The table that follows gathers 9 crystals of space group I-4 together with their band gaps. The values are not measured but calculated, with LDA as implemented in CP2K. The atomic positions and cell shapes are those obtained by an earlier relaxation with r2SCAN. Unlike the other columns, the mean atomic mass requires no calculation of the kind described here, since it is fixed by the formula.

```
crystal     mean atomic mass (u)  band gap (eV)
KLaZrSnO6                  48.39          3.599
Cd5Te4Se                  115.14          0.425
ZnCu2GeTe4                 96.94          0.000
ZnCu2GeSe4                 72.62          0.000
SiGe5N8                    35.95          2.389
ZrSi4GeN8                  27.73          2.446
Cu2ZnSnSe4                 78.38          0.000
Si5GeN8                    23.22          3.616
Si9C                       26.48          0.741
```

Looking down the table, I see that the crystals with a larger band gap mostly show a lower mean atomic mass. I note an exception in KLaZrSnO6 and Si9C. Although KLaZrSnO6 has a larger band gap (3.599 eV) than Si9C (0.741 eV), its mean atomic mass of 48.39 u is higher than the 26.48 u found for Si9C.